Calculated surface energy and mean nearest-neighbour distance of films that contain oxygen

The table below lists the surface energy and mean nearest-neighbour distance of 11 films that contain oxygen, which I calculated with rigid-ion Morse in LAMMPS.

| crystal | crystal structure | film | surface energy (J/m²) | mean nearest-neighbour distance (Å) |
|---|---|---|---|---|
| BaSrO2(11-20) | R-3m | 3.8 Å | 1.0 | 2.505 |
| CaO(001) | rock salt | 19.4 Å | 0.8 | 2.387 |
| MgSiO3(10-11) | R-3 | 7.9 Å | 1.7 | 1.685 |
| Mg3Zn2O5(110) | I4/mmm | 8.5 Å | 1.1 | 2.088 |
| ZnSn2O5(001) | Cmcm | 10.3 Å | 2.0 | 1.953 |
| LiAlO2(001) | P4_12_12 | 14.1 Å | 2.0 | 1.756 |
| Gd2O3(0001) | R-3c | 5.0 Å | 1.2 | 2.151 |
| SiGeO4(100) | P-42_1m | 8.5 Å | 1.9 | 1.694 |
| MgO(110) | zinc blende | 9.8 Å | 1.3 | 1.951 |
| MgZnO2(100) | Cmmm | 7.8 Å | 2.9 | 1.895 |
| TiZnO3(10-11) | R-3 | 16.7 Å | 1.7 | 1.886 |

I obtain the highest surface energy for MgZnO2(100), with 2.9 J/m², and the lowest for CaO(001), with 0.8 J/m². Looking at the mean nearest-neighbour distances and surface energies together, a larger mean nearest-neighbour distance is mostly accompanied by a lower surface energy.

For MgZnO2(100) and MgSiO3(10-11), the trend is reversed: MgZnO2(100) has the larger mean nearest-neighbour distance of the two (1.895 Å and 1.685 Å), but the surface energy of MgZnO2(100) (2.9 J/m²) is higher than that of MgSiO3(10-11) (1.7 J/m²). MgZnO2(100) and TiZnO3(10-11) have nearly the same mean nearest-neighbour distance (1.895 Å and 1.886 Å), but clearly different surface energies (2.9 J/m² and 1.7 J/m²).